### The mean nearest-neighbour distance and density of states near the Fermi level of crystals that contain gold

The table below lists the mean nearest-neighbour distance and density of states near the Fermi level of 12 crystals that contain gold, all calculated with PBE in VASP 6.6.1.

```
crystal     structure  mean nearest-neighbour distance (Å)  DOS within 0.2 eV of the Fermi level (states/eV per atom)
Cu2AuSn          Amm2                               2.7137                                                       0.29
Au4SnSb            R3                               2.8955                                                       0.39
LaInAu          P-62m                               3.0364                                                       0.50
Zn2AgAuPd2      P-6m2                               2.6354                                                       0.28
In2Au3Pb           C2                               2.9030                                                       0.39
BaAu4Bi2         R-3m                               2.9747                                                       0.34
YMgInAu         F-43m                               3.0770                                                       0.35
In2Au3Pd3        R-3m                               2.7835                                                       0.37
VAu4             I4/m                               2.8451                                                       0.89
AlAu           P2_1/m                               2.6186                                                       0.27
AgAu        NiAs type                               2.7781                                                       0.29
Au5Pt            C2/m                               2.8865                                                       0.34
```

There is a general tendency in the table for a larger mean nearest-neighbour distance to go along with a higher density of states near the Fermi level. The tendency does not hold everywhere. Compared with VAu4, YMgInAu has a larger mean nearest-neighbour distance (3.0770 Å against 2.8451 Å) but a lower density of states near the Fermi level (0.35 states/eV per atom against 0.89 states/eV per atom). The highest density of states near the Fermi level belongs to VAu4 (0.89 states/eV per atom), while AlAu has the lowest (0.27 states/eV per atom).